Results for crystals of three elements: densities of states near the Fermi level

We calculate the densities of states near the Fermi level of 9 crystals of three elements with WC+SOC, using GPAW 26.7.0, and collect the values in the table below. We use crystal structures that were relaxed beforehand with PBE. The mean atomic mass is given by the formula and is not a calculated result.

```
crystal   structure  mean atomic mass (u)  DOS within 0.2 eV of the Fermi level (states/eV per atom)
Ti6Sn2B       P-62m                 59.49                                                      0.671
NiPdGe2      P2_1/m                 77.59                                                      0.373
LaRu2Si2     I4/mmm                 79.44                                                      0.447
GaInSe2      P4/mmm                 85.62                                                      0.426
LaRu2Ge2     I4/mmm                 97.26                                                      0.484
LaRu2As2     I4/mmm                 98.18                                                      0.544
Ta2WGe6        C222                109.06                                                      0.313
GaInTe2      P4/mmm                109.94                                                      0.471
Hf6Sn2B       P-62m                146.57                                                      0.519
```

- Ti6Sn2B has the highest density of states near the Fermi level in the table, 0.671 states/eV per atom, and Ta2WGe6 has the lowest, 0.313 states/eV per atom.
- Comparing the mean atomic mass with the density of states near the Fermi level, we see no consistent pattern in this table.
- A close match in mean atomic mass, 109.06 u for Ta2WGe6 and 109.94 u for GaInTe2, comes here with a clear gap in density of states near the Fermi level, 0.313 states/eV per atom against 0.471 states/eV per atom.
- For the crystals that contain germanium, 3 in number, the mean density of states near the Fermi level is 0.390 states/eV per atom, while the remaining crystals average 0.513 states/eV per atom.